# Crystals of space group Cm: effective electron mass and minimum direct gap

We use SIESTA to calculate, with PBE, the effective electron mass and minimum direct gap of 9 crystals of space group Cm. The table collects the results. Before these calculations, we relax the crystal structures with PBEsol. Unlike the other columns, the mean atomic mass is not a calculated result but follows from the formula.

| crystal | electron mass (mₑ) | minimum direct gap (eV) | mean atomic mass (u) |
|---|---|---|---|
| LaScTa2O8 | 1.5 | 3.73 | 56.15 |
| ScInN2 | 0.5 | 1.47 | 46.95 |
| Zn2CdHgS4 | 0.1 | 1.14 | 71.50 |
| Si5GeC6 | 0.3 | 1.63 | 23.76 |
| Y2HfGeO7 | 0.5 | 4.44 | 49.18 |
| YSc2In3N6 | 0.1 | 1.15 | 50.61 |
| ZrSn2Pb3O9 | 0.5 | 3.04 | 72.95 |
| YAl4GaN6 | 0.3 | 3.06 | 29.22 |
| Al5B3N8 | 0.8 | 4.36 | 17.46 |

Of all entries, Y2HfGeO7 shows the largest minimum direct gap (4.44 eV), while Zn2CdHgS4 shows the smallest minimum direct gap (1.14 eV). On the whole, the crystals with the larger minimum direct gap also have the larger effective electron mass. Compare YAl4GaN6 and ScInN2. The minimum direct gap of YAl4GaN6 is larger, 3.06 eV against 1.47 eV, but its effective electron mass is smaller: 0.3 mₑ against 0.5 mₑ. The mean minimum direct gap comes to 3.74 eV for the 3 crystals that contain oxygen, against 2.13 eV for the rest.